# Computed minimum direct gaps: crystals that contain aluminium

We calculated the minimum direct gaps for 17 crystals that contain aluminium and collected the results in the table below. The method was PBEsol, and the program was ABINIT. The structures used here came from an earlier relaxation with PBE. The mean atomic mass in the table was not a result of the calculations. It followed directly from the chemical formula.

| crystal | mean atomic mass (u) | minimum direct gap (eV) |
|---|---|---|
| AlIn3N4 (Pm) | 53 | 0.2 |
| ScAlO3 (I4/mcm) | 24 | 2.8 |
| AlInP2 (P-4m2) | 51 | 1.5 |
| Ca2NbAlO6 (P4/mmm) | 30 | 1.7 |
| Sc2AlN3 (P-3m1) | 26 | 1.8 |
| Al5GaIn2N8 (P3m1) | 34 | 0.9 |
| NbAlPb2O6 (P4/mmm) | 63 | 0.9 |
| Al2O3 (R3m) | 20 | 3.9 |
| Y3Al2BN6 (P3m1) | 35 | 1.9 |
| GaAlAs2 (R3m) | 62 | 0.6 |
| Al2O3 (R-3c) | 20 | 5.8 |
| AlGa2In3N6 (P3m1) | 50 | 0.3 |
| GaAlP2 (R3m) | 40 | 1.7 |
| GaAlN2 (R3m) | 31 | 2.5 |
| HfAl2PbO6 (Imm2) | 54 | 3.3 |
| AlP (zinc blende) | 29 | 3.0 |
| AlGa2P3 (I-4m2) | 43 | 1.7 |

Next we compared the minimum direct gap with the mean atomic mass. Crystals with a larger minimum direct gap mostly had a lower mean atomic mass, though not in every case. Not all crystals followed this. Compared with Ca2NbAlO6, HfAl2PbO6 had a larger minimum direct gap, 3.3 eV against 1.7 eV, and still a higher mean atomic mass, 54 u against 30 u. We split the table into two groups. The 4 crystals that contain indium had a mean minimum direct gap of 0.7 eV, and the rest had a mean of 2.4 eV. It is worth keeping in mind that these calculations said nothing about whether every crystal here can be made. Some are known only on paper.